Calculated maximum zone-centre phonon frequency without LO shift, mean nearest-neighbour distance and formation energy for 13 crystals of space group R3m (PET-MAD-S 1.6, UPET 0.3.1). Mean atomic masses were taken from the formulae and are not outputs of the runs.

\begin{tabular}{lrrrr}
\hline
crystal & max. phonon at Γ, no LO shift (cm⁻¹) & mean nearest-neighbour distance (Å) & mean atomic mass (u) & formation energy (eV/atom) \\
\hline
Ag3Au3Sn2 & 127.72 & 2.84 & 143.99 & 0.0140 \\
Y2PdPtBi2 & 178.60 & 2.88 & 149.55 & -1.1255 \\
Hg2AsBr & 201.54 & 2.65 & 139.00 & -0.2166 \\
MgPbSe2 & 275.88 & 2.67 & 97.36 & -0.9252 \\
NaPTeSe & 313.94 & 2.78 & 65.13 & -0.3445 \\
SiSn3Pb & 314.35 & 2.73 & 118.28 & 0.1799 \\
Al2Ga3Sb3As2 & 362.33 & 2.55 & 77.83 & -0.3524 \\
TiMoSiC & 629.14 & 2.24 & 45.98 & -0.5161 \\
Ge9C & 633.74 & 2.31 & 66.57 & 0.2707 \\
GePb5C2 & 641.60 & 2.51 & 141.58 & 0.7947 \\
AlAuN2 & 699.45 & 1.95 & 62.99 & 0.1472 \\
VWCN & 710.65 & 2.08 & 65.20 & -0.4272 \\
Y2Al2BN5 & 1125.95 & 1.86 & 31.26 & -1.0078 \\
\hline
\end{tabular}

- The largest mean nearest-neighbour distance in the table is that of Y2PdPtBi2 (2.88 Å), the smallest that of Y2Al2BN5 (1.86 Å).
- The maximum zone-centre phonon frequency without LO shift broadly runs against the mean nearest-neighbour distance: a larger mean nearest-neighbour distance usually comes with a lower maximum zone-centre phonon frequency without LO shift.
- Compare NaPTeSe with Hg2AsBr: NaPTeSe has the larger mean nearest-neighbour distance (2.78 Å against 2.65 Å) but the higher maximum zone-centre phonon frequency without LO shift (313.94 cm⁻¹ against 201.54 cm⁻¹).

Not all of these crystals need be possible to make. The calculations do not settle that, and some exist only on paper.